Each of the 6 point defects in crystals that contain iron in the table was calculated with TPSS in VASP, and the table gives the resulting density of states near the Fermi level and maximum atomic spin moment. All crystals were first relaxed with PBEsol, and the calculations were then performed on the relaxed structures.

```
crystal      crystal structure                                                defect  DOS within 0.4 eV of the Fermi level (states/eV per atom)  max. spin moment of an atom (μB)
Fe3Pt               Cu3Au type                                              12.5% Pb                                                       1.05                             2.628
Mn2FeSe2S                 P3m1  Se vacancy (next to 3 Fe and 3 Mn), cell of 23 atoms                                                       0.66                             3.896
Fe2Co3Ni3                P-4m2                                              16.7% Al                                                       0.80                             2.745
Mn3Fe3Si2                P-6m2                                                25% Ga                                                       0.88                             1.586
Fe3Ni5PdPt3               Pmmm                                                20% Cu                                                       0.87                             3.084
Fe2PdPt                 I4/mmm                          Pd vacancy, cell of 31 atoms                                                       0.72                             2.963
```

Of all the entries, Fe3Pt with 12.5% Pb reaches the highest density of states near the Fermi level and the Se vacancy in Mn2FeSe2S the lowest, with 1.05 states/eV per atom and 0.66 states/eV per atom respectively. There is a general tendency for a larger maximum atomic spin moment to go with a lower density of states near the Fermi level. The tendency does not hold for Fe3Pt with 12.5% Pb and Mn3Fe3Si2 with 25% Ga. Although the maximum atomic spin moment of Fe3Pt with 12.5% Pb is larger (2.628 μB compared with 1.586 μB), its density of states near the Fermi level of 1.05 states/eV per atom is higher than the 0.88 states/eV per atom of Mn3Fe3Si2 with 25% Ga.